**Band gaps for crystals with the half-Heusler structure, as calculated**

Calculations with TASK in GPAW 26.7.0 give the band gaps for the 12 crystals with the half-Heusler structure in the table below. The atomic positions and cell shapes come from an earlier relaxation with r2SCAN. We include the mean atomic mass for reference. It comes from the chemical formula, not from the calculations.

```
crystal  mean atomic mass (u)  band gap (eV)
TaRuSb                  134.6          1.100
YPtAs                   119.6          0.000
ZrTeO                    78.3          1.276
HfPdSn                  134.5          0.564
YNiBi                   118.9          0.427
LiZnP                    34.4          2.126
ZrRuTe                  106.6          1.726
TiPdSn                   91.0          0.630
ZrSeO                    62.1          1.701
YPtP                    105.0          0.182
LiZnAs                   49.1          1.931
YPtSb                   135.2          0.542
```

The band gap is largest for LiZnP, at 2.126 eV, and smallest for YPtAs, at 0.000 eV. If we compare two crystals, the one with the larger band gap will in most cases have the lower mean atomic mass.

TaRuSb and YPtP go against the tendency. Although the band gap of TaRuSb is larger (1.100 eV versus 0.182 eV), its mean atomic mass is higher than that of YPtP (134.6 u versus 105.0 u). Likewise, YPtSb has a larger band gap than YPtAs (0.542 eV and 0.000 eV), while its mean atomic mass is higher: 135.2 u for YPtSb and 119.6 u for YPtAs.